For 14 films with (010) faces, the work function and surface energy were calculated with PBE using VASP, and the results are collected below.

| crystal | crystal structure | film | work function (eV) | surface energy (J/m²) |
|---|---|---|---|---|
| TaNbC2(010) | C2/m | 9.5 Å | 3.9 | 3.1 |
| W3Si5Ge(010) | Imm2 | 9.8 Å | 4.9 | 2.7 |
| YCoC2(010) | Amm2 | 9.0 Å | 4.1 | 2.3 |
| Ti6CN5(010) | C2/m | 9.0 Å | 3.1 | 2.6 |
| BaPSe3(010) | P2_1/c | 16.3 Å | 4.3 | 0.4 |
| NiPtSi2(010) | Pmn2_1 | 5.4 Å | 5.0 | 1.7 |
| TiTaW2(010) | Cmm2 | 9.2 Å | 4.7 | 2.6 |
| Zr2HfTiN2(010) | Amm2 | 11.5 Å | 3.3 | 2.2 |
| ZrHf4C2N3(010) | Imm2 | 4.6 Å | 2.6 | 1.7 |
| ZrWSi2(010) | Pmc2_1 | 20.0 Å | 3.5 | 1.9 |
| TiSi(010) | Pnma | 11.0 Å | 3.9 | 1.9 |
| HfPtSi(010) | Pnma | 7.8 Å | 4.5 | 2.3 |
| Si5GeC2(010) | Cm | 3.5 Å | 4.8 | 0.9 |
| NbW(010) | Cmmm | 4.6 Å | 4.5 | 2.6 |

No clear link between the work function and the surface energy shows up in these results.